Here you will find 8 films with (001) faces that contain oxygen with their minimum direct gap and electron affinity, each value calculated using HSE06 as implemented in VASP 6.6.1. Structures were relaxed with PBEsol first, and the properties were then calculated on those fixed structures with a different method.

```json
[
  {"crystal": "SiO2(001)", "crystal structure": "P4_32_12", "film": "7.0 Å", "minimum direct gap (eV)": 5.263, "electron affinity (eV)": 4.09},
  {"crystal": "Ge2SnO6(001)", "crystal structure": "C2/c", "film": "5.3 Å", "minimum direct gap (eV)": 2.873, "electron affinity (eV)": 5.19},
  {"crystal": "Sb2O3(001)", "crystal structure": "Pccn", "film": "10.8 Å", "minimum direct gap (eV)": 3.059, "electron affinity (eV)": 3.13},
  {"crystal": "TiGeO4(001)", "crystal structure": "I4_1/a", "film": "5.1 Å", "minimum direct gap (eV)": 4.488, "electron affinity (eV)": 4.14},
  {"crystal": "ZrGeO4(001)", "crystal structure": "I4_1/a", "film": "7.9 Å", "minimum direct gap (eV)": 5.695, "electron affinity (eV)": 3.07},
  {"crystal": "AlGaSi2O7(001)", "crystal structure": "–", "film": "9 Å, Ga at the surface", "minimum direct gap (eV)": 5.768, "electron affinity (eV)": 2.18},
  {"crystal": "Zn3W3Se4O8(001)", "crystal structure": "–", "film": "7 Å, Se at the surface", "minimum direct gap (eV)": 1.159, "electron affinity (eV)": 4.47},
  {"crystal": "TiO2(001)", "crystal structure": "–", "film": "14 Å, O at the surface", "minimum direct gap (eV)": 4.233, "electron affinity (eV)": 3.48}
]
```

There is a general tendency for a larger electron affinity to go with a smaller minimum direct gap. Do not expect it to hold for every pair. Compare SiO2(001) with Sb2O3(001). The electron affinity is 4.09 eV for SiO2(001) and 3.13 eV for Sb2O3(001), so SiO2(001) has the larger electron affinity. Even so, its minimum direct gap is larger: 5.263 eV against 3.059 eV.

The electron affinity barely separates Sb2O3(001) from ZrGeO4(001), 3.13 eV against 3.07 eV, while the minimum direct gap does: 3.059 eV for Sb2O3(001) and 5.695 eV for ZrGeO4(001). The minimum direct gap spans a range from 1.159 eV for Zn3W3Se4O8(001) up to 5.768 eV for AlGaSi2O7(001), which mark the smallest and largest values in the set.